For 18 crystals of three elements I calculated the Fermi velocity and density of states near the Fermi level with revPBE, using FLEUR, and collected the results in the table below. The crystal structures were relaxed beforehand with PBEsol, not with the method used for these values. The mean atomic mass isn't a calculated result. It follows directly from the chemical formula.

| crystal | structure | mean Fermi velocity (×10⁵ m/s) | DOS within 0.2 eV of the Fermi level (states/eV per atom) | mean atomic mass (u) |
|---|---|---|---|---|
| CuPtIr | P3m1 | 3.388 | 1.289 | 150.28 |
| PdPtTe2 | P-3m1 | 5.743 | 0.505 | 139.18 |
| TaWMo2 | Cmm2 | 7.055 | 0.443 | 139.17 |
| InAuSi | I4mm | 10.306 | 0.420 | 113.29 |
| PdPtSi | I-4m2 | 6.890 | 0.423 | 109.86 |
| GaInSb2 | Cm | 8.993 | 0.403 | 107.02 |
| BeOs2Si | Heusler | 7.875 | 0.512 | 104.39 |
| TaSiGe | I4mm | 7.787 | 0.272 | 93.89 |
| TaSiGe2 | P-4m2 | 3.381 | 0.743 | 88.57 |
| Zr2ZnPd | P4/mmm | 3.521 | 0.817 | 88.56 |
| InCu2Ag | F-43m | 12.856 | 0.266 | 87.45 |
| Al2RhOs | Heusler | 8.285 | 0.304 | 86.78 |
| CoNiMo2 | Pmmm | 3.539 | 0.773 | 77.38 |
| ZrSiGe2 | P-4m2 | 3.038 | 0.574 | 66.14 |
| VSiGe | I4mm | 4.921 | 0.415 | 50.55 |
| Ti2SiGe | C2/m | 3.724 | 0.585 | 49.11 |
| VNiSi | half-Heusler | 1.427 | 1.301 | 45.91 |
| ZrVN2 | P4/mmm | 3.984 | 0.701 | 42.55 |

As a rough rule, crystals with a higher Fermi velocity here tend to have a lower density of states near the Fermi level, though not in every case. For BeOs2Si and VSiGe, the Fermi velocity is 7.875 ×10⁵ m/s and 4.921 ×10⁵ m/s, and the density of states near the Fermi level is 0.512 states/eV per atom and 0.415 states/eV per atom. Here the crystal with the higher Fermi velocity has the higher density of states near the Fermi level, against the tendency. Likewise, InAuSi does not follow the pattern when compared with TaSiGe. Its Fermi velocity is higher, at 10.306 ×10⁵ m/s against 7.787 ×10⁵ m/s, while its density of states near the Fermi level, at 0.420 states/eV per atom, is higher than that of TaSiGe, which is 0.272 states/eV per atom. The 3 crystals that contain indium have a mean Fermi velocity of 10.718 ×10⁵ m/s, and the rest have a mean of 4.971 ×10⁵ m/s.